# Computed minimum direct gaps for selected crystals of space group R-3

We calculated the minimum direct gaps for 8 crystals of space group R-3 with G0W0@PBE in VASP. The results are given in the table. The structures used here had first been relaxed with a different method, PBEsol. Only the mean atomic mass was independent of the calculations, being fixed by the formula of each crystal.

| crystal | mean atomic mass (u) | minimum direct gap (eV) |
|---|---|---|
| MgTiB2O6 | 18.98 | 5.092 |
| C | 12.01 | 6.026 |
| BaTiB2O6 | 30.28 | 4.664 |
| MgSiO3 | 20.08 | 8.903 |
| MgZrB2O6 | 23.31 | 6.840 |
| MgHfB2O6 | 32.04 | 7.686 |
| MgTiBi2O6 | 58.61 | 3.742 |
| CaCdC2O6 | 27.25 | 6.916 |

The largest minimum direct gap in the table belonged to MgSiO3, at 8.903 eV, while MgTiBi2O6 had the smallest minimum direct gap, at 3.742 eV. Comparing the columns for mean atomic mass and minimum direct gap revealed no clear tendency in either direction. The values MgTiB2O6 5.092 eV, MgZrB2O6 6.840 eV, MgHfB2O6 7.686 eV showed the minimum direct gap rising at each step as one element was taken further down its group. Averaged over the 3 crystals that contain titanium, the minimum direct gap was 4.499 eV. The remaining crystals averaged 7.274 eV.